Below are 11 films that contain scandium with their mean nearest-neighbour distance and band gap, all calculated with PBEsol using VASP 6.6.1.

| crystal | crystal structure | film | mean nearest-neighbour distance (Å) | band gap (eV) |
|---|---|---|---|---|
| ScAlO3(11-20) | R3m | 6.4 Å | 1.87 | 3.7 |
| ScInO3(11-20) | P6_3/mmc | 5.1 Å | 2.00 | 2.0 |
| ScAlIn2N4(11-20) | – | 7 Å, Al at the surface | 1.95 | 1.4 |
| Sc3Al2N5(010) | Immm | 4.4 Å | 2.08 | 1.1 |
| ScS(001) | – | 8 Å, Sc at the surface | 2.49 | 0.0 |
| YScAs2(110) | P4/mmm | 8.4 Å | 2.74 | 0.0 |
| YScIn2N4(11-20) | R-3m | 5.0 Å | 2.21 | 0.0 |
| ScZrGa2(110) | Pmmm | 7.2 Å | 2.82 | 0.0 |
| ScAlInN3(11-20) | P3m1 | 4.7 Å | 2.09 | 0.0 |
| Sc2TaPd2Sb(110) | – | 9 Å, Ta at the surface | 2.63 | 0.0 |
| Mg2Sc(10-10) | P6_3/mmc | 8.3 Å | 3.13 | 0.0 |

Where the band gap is larger, the mean nearest-neighbour distance tends to be smaller. An exception: ScInO3(11-20) has a larger band gap than ScAlIn2N4(11-20) (2.0 eV against 1.4 eV), and still its mean nearest-neighbour distance of 2.00 Å is larger than that of ScAlIn2N4(11-20), 1.95 Å. The mean nearest-neighbour distance ranges from 1.87 Å for ScAlO3(11-20) to 3.13 Å for Mg2Sc(10-10).